For this table I ran the unnamed code with HSE06 on 9 point defects in crystals that contain zinc and took their change in volume per atom and gap between filled and empty levels from the output.

```
crystal       crystal structure                      defect  change in volume (%)  gap between filled and empty levels (eV)
Mg2Zn2Hg3Te7                 Cm                    7.14% Sb                -0.207                                       0.0
ZnS                 zinc blende                    6.25% Co                -0.156                                       3.3
Zn4CdTe4Se                 Imm2  Hg-doped, cell of 50 atoms                 0.023                                       1.8
ZnAl2O4                  spinel  Ga-doped, cell of 56 atoms                 0.603                                       5.9
InGaZnO4                    R3m  Mn-doped, cell of 28 atoms                 0.851                                       1.7
KZn2BBr2O3                  R32  Cd-doped, cell of 63 atoms                 1.055                                       5.0
ZnCu2SiSe4               Pmn2_1                      25% Cd                 1.461                                       1.7
ZnAg2SiTe4                  I-4  Bi-doped, cell of 40 atoms                 2.360                                       0.6
ZnTe                     P6_422                    16.7% Hg                 3.833                                       1.2
```

The spread in change in volume per atom is set by ZnTe with 16.7% Hg, at 3.833 %, and Mg2Zn2Hg3Te7 with 7.14% Sb, at -0.207 %. I can't find any clear relation between gap between filled and empty levels and change in volume per atom in this table.